A table of shear modulus and volume per atom for crystals that contain cadmium

Listed in the table are the shear modulus and volume per atom of 10 crystals that contain cadmium, computed with PBE using the VASP code.

| crystal | structure | shear modulus (GPa) | volume per atom (Å³) |
|---|---|---|---|
| CaCdSn2O6 | R3 | 49.4 | 13.762 |
| MgCdAg2 | Heusler | 20.8 | 18.941 |
| ZnCdSeS | P3m1 | 20.0 | 24.780 |
| NbCd3 | Cu3Au type | 47.9 | 20.045 |
| Mg3CdTe3S | Pmm2 | 14.2 | 31.562 |
| MgCd2HgS4 | Amm2 | 17.3 | 25.515 |
| Cd2HgSe2S | I-4m2 | 14.9 | 28.851 |
| CdPbSe2 | P4/mmm | 24.6 | 26.986 |
| Cd2HgS3 | Imm2 | 16.8 | 26.396 |
| Li4Zn3CdP4 | P-43m | 46.3 | 16.662 |

As a rule, though not without exceptions, the crystals whose shear modulus is higher have a smaller volume per atom. CdPbSe2 and ZnCdSeS are an example that does not fit. Although the shear modulus of CdPbSe2 is higher (24.6 GPa, versus 20.0 GPa for ZnCdSeS), its volume per atom is larger (26.986 Å³, versus 24.780 Å³). Averaged over the 5 crystals that contain sulfur, the shear modulus is 16.6 GPa. For the remaining crystals the average is 37.8 GPa. Whether all of these crystals can be made is not something these calculations can answer. Some of them exist only on paper.